**Crystals of space group P-4m2: density of states near the Fermi level and maximum atomic spin moment**

The table covers 8 crystals of space group P-4m2. Their density of states near the Fermi level and maximum atomic spin moment were obtained from calculations with LDA in VASP 6.6.1. The structures used here come from an earlier relaxation with PBEsol.

```
crystal	DOS within 0.2 eV of the Fermi level (states/eV per atom)	max. spin moment of an atom (μB)
CsVCuN2	0.47	0.001
La3Mn3Al2C2	0.85	3.016
Cr3Fe3Ni2C2	1.28	1.466
RbVCuN2	0.50	0.001
MnCoPd3Pt3	1.38	3.582
Fe3Co3Pb2C2	0.91	0.488
RbAlCuN2	0.68	0.081
Mn3Fe3Co2	1.21	2.361
```

Across the table, maximum atomic spin moment and density of states near the Fermi level largely rise together. Compare La3Mn3Al2C2 and Cr3Fe3Ni2C2: maximum atomic spin moment 3.016 μB and 1.466 μB, density of states near the Fermi level 0.85 states/eV per atom and 1.28 states/eV per atom. Despite the larger maximum atomic spin moment, La3Mn3Al2C2 has the lower density of states near the Fermi level. The 3 crystals that contain manganese have a mean maximum atomic spin moment of 2.986 μB. For the others, the mean is 0.407 μB.

Whether every crystal here can be synthesised is not established by the calculations, and some are purely hypothetical.